**Computed minimum optical phonon frequency, maximum zone-centre phonon frequency without LO shift and formation energy for crystals that contain boron**

The table lists the minimum optical phonon frequency, maximum zone-centre phonon frequency without LO shift and formation energy of 10 crystals that contain boron, calculated with PET-MAD-S 1.6 in UPET.

```
crystal,structure,min. optical phonon at Γ (cm⁻¹),"max. phonon at Γ, no LO shift (cm⁻¹)",formation energy (eV/atom)
Al3GeB5,Amm2,79.17,942.71,0.26
Cu4BN2Cl,P4/mmm,32.54,1444.45,0.07
Ga3In2BSb6,P3m1,26.29,533.66,-0.02
Ga2BSb2As,P3m1,48.98,592.47,-0.03
B4SbAsP2,Pmm2,134.80,745.78,-0.11
B2PN,R3m,309.22,1006.82,-0.33
AlCdIr4B4,C2/m,88.23,685.43,-0.34
AlInBN3,P3m1,53.14,1209.99,-0.50
ScBSe3,I-4m2,42.27,589.87,-0.81
YAl4BN6,P3m1,-68.88,1137.03,-1.27
```

Within these crystals, the formation energy gives little guide to the minimum optical phonon frequency. The highest formation energy in the table belongs to Al3GeB5 (0.26 eV/atom), the lowest formation energy to YAl4BN6 (−1.27 eV/atom).

The phonon frequencies in the table include negative values. These stand for imaginary frequencies, which show that the structure is not stable in this form. Whether each of these crystals can actually be made is not settled by such calculations, and some are known only in theory.